Computed density, mean nearest-neighbour distance and formation energy across crystals that contain silicon

We report the density, mean nearest-neighbour distance and formation energy of 14 crystals that contain silicon. The values were obtained from PBEsol calculations in Quantum ESPRESSO 7.5. The calculations do not provide the mean atomic mass. It is obtained from the formula of each crystal.

```
crystal,structure,mean atomic mass (u),density (g/cm³),mean nearest-neighbour distance (Å),formation energy (eV/atom)
Ta2Si,I4/mcm,129.99,13.7,2.59,-0.6001
Hf3Si2,P4/mbm,118.33,11.2,2.61,-0.8661
WSiGe,P4mm,94.85,11.1,2.62,-0.2195
ZnAu2SiS4,I-42m,76.96,6.4,2.26,-0.3357
Ti2NbVPdSi3,Pmm2,53.78,6.3,2.57,-0.5372
TiSiGe,F222,49.53,5.6,2.57,-0.5750
CoRuSi4,P4/mmm,45.39,5.6,2.32,-0.4438
Si5Ge3PbC3,P3m1,50.13,5.4,2.21,0.1388
Zr2Si3GeN8,R-3m,32.24,5.2,1.95,-0.9451
Ba4SiGe3O12,P1,49.36,5.0,1.89,-2.5070
Sc2AgSiN4,P-6m2,35.24,4.8,1.96,-0.8731
MgZnSiO4,I2_12_12_1,25.97,3.8,1.74,-2.4689
SiGe3O8,C2,31.16,3.5,1.70,-1.9637
Si2C,Imma,22.73,3.1,1.82,0.3751
```

Across the table, the mean nearest-neighbour distance spans from 1.70 Å for SiGe3O8 up to 2.62 Å for WSiGe. In most cases, the crystals with the higher density also have the larger mean nearest-neighbour distance. The tendency does not hold for ZnAu2SiS4 and TiSiGe. Although ZnAu2SiS4 has a higher density, 6.4 g/cm³ compared with 5.6 g/cm³, its mean nearest-neighbour distance of 2.26 Å is smaller than the 2.57 Å of TiSiGe.